## Results for crystals that contain oxygen: density of states near the Fermi level, band gap and formation energy

We calculate density of states near the Fermi level, band gap and formation energy for 7 crystals that contain oxygen with LDA, running GPAW, and list the results below. We take the mean atomic mass from the formula, not from the calculations.

<table>
<tr><th>crystal</th><th>structure</th><th>DOS within 0.2 eV of the Fermi level (states/eV per atom)</th><th>band gap (eV)</th><th>mean atomic mass (u)</th><th>formation energy (eV/atom)</th></tr>
<tr><td>TiNbO4</td><td>I-4m2</td><td>0.634</td><td>0.00</td><td>34.13</td><td>-3.15</td></tr>
<tr><td>Ba2TaBiO6</td><td>P4/mmm</td><td>0.108</td><td>0.00</td><td>76.06</td><td>-2.71</td></tr>
<tr><td>TiTaPb2O6</td><td>P4/mmm</td><td>0.280</td><td>0.00</td><td>73.92</td><td>-2.53</td></tr>
<tr><td>BaNbSO2</td><td>P4/mmm</td><td>0.260</td><td>0.00</td><td>58.86</td><td>-2.55</td></tr>
<tr><td>KNb2BiO6</td><td>I-42m</td><td>0.317</td><td>0.00</td><td>52.99</td><td>-2.51</td></tr>
<tr><td>La2AlRuO6</td><td>Fm-3m</td><td>0.418</td><td>0.00</td><td>50.19</td><td>-3.03</td></tr>
<tr><td>TaPb2BiO6</td><td>P4/mmm</td><td>0.218</td><td>0.00</td><td>90.03</td><td>-1.76</td></tr>
</table>

The table shows the formation energy mostly following the mean atomic mass: higher mean atomic mass, higher formation energy. Ba2TaBiO6 and KNb2BiO6 do not fit the tendency. With the higher mean atomic mass (76.06 u against 52.99 u), Ba2TaBiO6 still has the lower formation energy (-2.71 eV/atom against -2.51 eV/atom).